# The ionisation energy, surface energy and electron affinity of films with (11-20) faces, as calculated

Listed below are 7 films with (11-20) faces with their ionisation energy, surface energy and electron affinity. All values were calculated with PBE in VASP.

| crystal | crystal structure | film | ionisation energy (eV) | surface energy (J/m²) | electron affinity (eV) |
|---|---|---|---|---|---|
| Al2Ga2SbAs3(11-20) | R3m | 6.2 Å | 5.1 | 0.6 | 4.8 |
| InSb(11-20) | wurtzite | 11.7 Å | 4.7 | 0.3 | 4.0 |
| GeSnTeSe(11-20) | R3m | 4.2 Å | 4.9 | 0.2 | 3.9 |
| ScTlS2(11-20) | P6_3/mmc | 7.6 Å | 4.7 | 0.5 | 2.9 |
| Al2AsP(11-20) | P3m1 | 9.9 Å | 5.6 | 0.7 | 3.9 |
| HgCdTe2(11-20) | R3m | 7.1 Å | 5.1 | 0.2 | 4.1 |
| Zn4CdSe5(11-20) | R3m | 4.1 Å | 5.8 | 0.2 | 3.6 |

The electron affinity is largest for Al2Ga2SbAs3(11-20) (4.8 eV) and smallest for ScTlS2(11-20) (2.9 eV). No clear tendency is found when the electron affinity is compared with the surface energy in this set.